Table of change in volume per atom, density of states near the Fermi level and distance to the site's neighbours for point defects in crystals that contain nitrogen

Calculations with PBE in Quantum ESPRESSO gave change in volume per atom, density of states near the Fermi level and distance to the site's neighbours for 9 point defects in crystals that contain nitrogen, as tabulated below.

```json
[
  {"crystal": "Hf4CN", "crystal structure": "Cmmm", "defect": "6.25% V", "change in volume (%)": -2.0, "DOS within 0.4 eV of the Fermi level (states/eV per atom)": 0.50, "mean distance to neighbours (Å)": 2.15},
  {"crystal": "ZrWN2", "crystal structure": "P-6", "defect": "11.1% Ti", "change in volume (%)": -1.2, "DOS within 0.4 eV of the Fermi level (states/eV per atom)": 0.16, "mean distance to neighbours (Å)": 2.18},
  {"crystal": "ZrHfCN", "crystal structure": "R3m", "defect": "Nb-doped, cell of 28 atoms", "change in volume (%)": -0.9, "DOS within 0.4 eV of the Fermi level (states/eV per atom)": 0.25, "mean distance to neighbours (Å)": 2.30},
  {"crystal": "HfTiCN", "crystal structure": "P4/mmm", "defect": "25% Zr, +0.5% biaxial strain in the (001) plane", "change in volume (%)": 0.1, "DOS within 0.4 eV of the Fermi level (states/eV per atom)": 0.29, "mean distance to neighbours (Å)": 2.25},
  {"crystal": "TiTaNb4N6", "crystal structure": "P3m1", "defect": "5.56% C", "change in volume (%)": 0.4, "DOS within 0.4 eV of the Fermi level (states/eV per atom)": 0.32, "mean distance to neighbours (Å)": 2.20},
  {"crystal": "ZrHf6N7", "crystal structure": "C2/m", "defect": "14.3% C", "change in volume (%)": 1.1, "DOS within 0.4 eV of the Fermi level (states/eV per atom)": 0.28, "mean distance to neighbours (Å)": 2.27},
  {"crystal": "Al3B4PN6", "crystal structure": "Imm2", "defect": "16.7% C", "change in volume (%)": 3.1, "DOS within 0.4 eV of the Fermi level (states/eV per atom)": 0.13, "mean distance to neighbours (Å)": 1.66},
  {"crystal": "AlGa5P2N4", "crystal structure": "P3m1", "defect": "25% O", "change in volume (%)": 3.4, "DOS within 0.4 eV of the Fermi level (states/eV per atom)": 0.13, "mean distance to neighbours (Å)": 2.08},
  {"crystal": "Sr2N", "crystal structure": "R-3m", "defect": "25% B", "change in volume (%)": 6.4, "DOS within 0.4 eV of the Fermi level (states/eV per atom)": 0.68, "mean distance to neighbours (Å)": 2.78}
]
```

In this table, density of states near the Fermi level and change in volume per atom show no clear relation. Mean change in volume per atom is -0.9 % for the 3 crystals that contain carbon and 2.2 % for the rest. Change in volume per atom is largest for Sr2N with 25% B (6.4 %) and smallest for Hf4CN with 6.25% V (-2.0 %).